## Films with (010) faces compared by electron affinity and band gap

For 17 films with (010) faces the table gives electron affinity and band gap. The numbers were calculated with HSE06, run in VASP 6.6.1. The atoms sit where a prior PBEsol relaxation put them.

```
crystal           crystal structure                    film  electron affinity (eV)  band gap (eV)
ZrHfO4(010)                       –   7 Å, O at the surface                     1.7          5.135
ZrTiO4(010)                    P2/c                  11.0 Å                     2.4          4.381
Mg2SeS(010)                    Pmmn                  10.6 Å                     2.7          2.966
Pb3TeSe2(010)                P2_1/m                   4.4 Å                     3.2          1.942
Bi2Sb2Te3S3(010)                 Cm                   4.1 Å                     3.3          2.137
AlIn4Sb3As2(010)                 Cm                   4.5 Å                     3.4          1.955
CdAs(010)                      Pbca                   7.8 Å                     3.6          1.295
SiGe3(010)                     Imm2        19.6 Å, H-capped                     3.7          0.902
SnS(010)                       Pnma                   4.0 Å                     3.7          1.835
AlIn2SbAs2(010)                Imm2                   8.7 Å                     3.7          1.328
Bi4Te3S3(010)                    Cm                   8.4 Å                     3.8          1.465
Ge3TeSeS(010)                    Cm                   7.9 Å                     3.9          1.183
Al2GaSb3(010)                  Imm2                  13.0 Å                     3.9          1.209
GaIn2As3(010)                  Imm2                  12.6 Å                     3.9          1.234
Ge2TeS(010)                      Cm                   6.0 Å                     4.0          0.927
GeSnTe2(010)                     Cm                   6.5 Å                     4.1          0.557
CdHg2Te2S(010)                    –  14 Å, S at the surface                     4.9          0.828
```

CdHg2Te2S(010) has the largest electron affinity in the table, 4.9 eV, while ZrHfO4(010) has the smallest, 1.7 eV. Band gap and electron affinity roughly move against each other: where the band gap is larger, the electron affinity is mostly smaller. Take GaIn2As3(010) and SiGe3(010): the band gap is larger for GaIn2As3(010) (1.234 eV against 0.902 eV), but the electron affinity is larger (3.9 eV against 3.7 eV).